## Energy above the bulk and band gap of sheets that contain tungsten

The table below gives the calculated energy above the bulk and band gap of 12 sheets that contain tungsten, obtained with rev-vdW-DF2 in Quantum ESPRESSO 7.5.

| crystal | form | energy above the bulk (J/m²) | band gap (eV) |
|---|---|---|---|
| VWS4 | 2 layers | 0.440 | 0.000 |
| Zr2TiWSe8 | single layer | 0.397 | 0.000 |
| W3Se2S4 | 2 layers | 0.390 | 1.175 |
| WMoSeS3 | 2 layers | 0.389 | 1.197 |
| NbWTe4 | 2 layers | 0.387 | 0.000 |
| WMoTe3Se | 3 layers | 0.358 | 0.649 |
| ReWO6 | single layer | 0.352 | 0.000 |
| W2TeSe3 | single layer | 0.347 | 1.448 |
| WO2 | 4 layers | 0.343 | 1.130 |
| PdWO4 | single layer | 0.339 | 0.000 |
| W2Te3S | 2 layers | 0.334 | 1.009 |
| WMoTe2Se2 | 3 layers | 0.328 | 1.037 |

The energy above the bulk hardly separates WO2 (0.343 J/m²) from PdWO4 (0.339 J/m²), yet their band gaps are 1.130 eV and 0.000 eV. The values give no clear sign that energy above the bulk and band gap are connected in this set. Of the crystals listed, 6 contain selenium. Their mean band gap is 0.918 eV, compared with 0.356 eV for the rest.